Minimum direct gap, ionisation energy, electron affinity and surface energy of films that contain gallium

Here we have 12 films that contain gallium, and the table gives their minimum direct gap, ionisation energy, electron affinity and surface energy as we calculate them with r2SCAN in VASP.

| crystal | crystal structure | film | minimum direct gap (eV) | ionisation energy (eV) | electron affinity (eV) | surface energy (J/m²) |
|---|---|---|---|---|---|---|
| Al4GaSb5(100) | Imm2 | 4.3 Å | 1.7 | 5.318 | 3.7 | 0.5 |
| Ga2PN(11-20) | P3m1 | 7.0 Å | 1.4 | 5.512 | 4.1 | 0.4 |
| GaP(110) | zinc blende | 11.5 Å | 2.1 | 5.552 | 4.2 | 0.9 |
| Ga2InAs2P(100) | Imm2 | 4.1 Å | 2.1 | 5.528 | 3.5 | 0.6 |
| Ga4CdAs4S(11-20) | R3m | 6.0 Å | 0.9 | 5.399 | 4.6 | 0.7 |
| Al2Ga2GeO8(001) | C2/m | 15.2 Å | 2.1 | 7.002 | 4.9 | 1.6 |
| Al3GaP2N2(11-20) | P3m1 | 5.2 Å | 1.8 | 5.615 | 4.0 | 0.8 |
| AlGaInAs3(010) | Imm2 | 10.3 Å | 1.4 | 5.213 | 4.2 | 0.7 |
| GaIn2P3(010) | Imm2 | 18.2 Å | 1.4 | 5.274 | 3.9 | 0.8 |
| GaIn3Te4(100) | I-42m | 12.4 Å | 0.5 | 5.181 | 4.7 | 0.2 |
| Ga2O3(001) | C2/m | 16.9 Å | 1.7 | 7.067 | 5.4 | 1.4 |
| GaAlAs2(100) | Pmn2_1 | 10.1 Å | 1.1 | 5.404 | 4.3 | 0.8 |

If we scan the ionisation energy column, Ga2O3(001) comes out on top and GaIn3Te4(100) ends up at the bottom. If we compare any two crystals, the one with the higher ionisation energy most often has the larger minimum direct gap as well. Compare Ga2O3(001) with Ga2InAs2P(100). With 7.067 eV against 5.528 eV, Ga2O3(001) has the higher ionisation energy, yet its minimum direct gap of 1.7 eV comes out smaller than the 2.1 eV we find for Ga2InAs2P(100).